Listed are 8 crystals of space group Pm that contain carbon together with their Young's modulus, density, lattice parameter b and longitudinal speed of sound. The numbers come from calculations with PET-OMAD-S, run in UPET 0.3.1.

| crystal | Young's modulus (GPa) | density (g/cm³) | b (Å) | longitudinal speed of sound (km/s) |
|---|---|---|---|---|
| Ta2NbCN2 | 402.66 | 11.915 | 2.908 | 6.45 |
| TaNbC2 | 312.92 | 10.316 | 2.949 | 6.42 |
| Ti4Ta2NbMoC8 | 396.92 | 8.423 | 3.079 | 7.51 |
| Si7GeC8 | 403.28 | 3.599 | 3.098 | 11.02 |
| ZrSi7C8 | 294.00 | 3.606 | 3.136 | 9.90 |
| Si3SnPbC3 | 78.36 | 5.930 | 3.206 | 4.64 |
| ScRh6Te2C2 | 84.42 | 9.391 | 3.328 | 4.38 |
| Si7C | 148.90 | 2.524 | 3.604 | 8.46 |

Looking down the table, you will see that a smaller lattice parameter b mostly comes with a higher density, although not in every case. There are exceptions, ScRh6Te2C2 among them. Its density (9.391 g/cm³) is higher than that of Si7GeC8 (3.599 g/cm³), while its lattice parameter b (3.328 Å) is larger than that of Si7GeC8 (3.098 Å). Of all entries, Ta2NbCN2 has the highest density (11.915 g/cm³) and Si7C has the lowest density (2.524 g/cm³). Averaged over the 4 crystals that contain silicon, the density is 3.915 g/cm³, compared with 10.011 g/cm³ for the rest.

Calculations of this kind do not tell whether all of these crystals can be made, and some of them exist only on paper.